The table covers 13 crystals that contain oxygen. For each one it lists the density and band gap, as calculated in GPAW with r2SCAN.

```
crystal                    density (g/cm³)  band gap (eV)
ScTaPb2O6 (Amm2)                      8.84           3.30
ZrO2 (fluorite)                       6.24           3.91
BaAl2SnO6 (P4/mmm)                    6.26           0.00
Mg3CuO4 (Pm-3m)                       4.47           0.00
MgTiO3 (cubic perovskite)             3.60           2.49
YInSi2O7 (C2)                         4.49           4.40
MgTi2O4 (spinel)                      4.02           0.00
Cs2O (R-3m)                           4.54           1.32
InCuO (P4_222)                        6.09           0.00
SrCaTa2O6 (Imm2)                      7.64           0.00
Nb2O5 (Cm)                            4.95           3.05
TiCo2SnO6 (R3)                        5.85           1.14
TlCu7O4 (P2/m)                        6.83           0.52
```

The highest density in the table belongs to ScTaPb2O6, at 8.84 g/cm³, and the lowest to MgTiO3, at 3.60 g/cm³. The density and the band gap of these crystals do not follow each other in any clear way. The 3 crystals that contain magnesium have a mean density of 4.03 g/cm³. For the others the mean is 6.17 g/cm³. With 4.47 g/cm³ and 4.49 g/cm³, Mg3CuO4 and YInSi2O7 are almost equal in density, yet the band gap is 0.00 eV for Mg3CuO4 and 4.40 eV for YInSi2O7.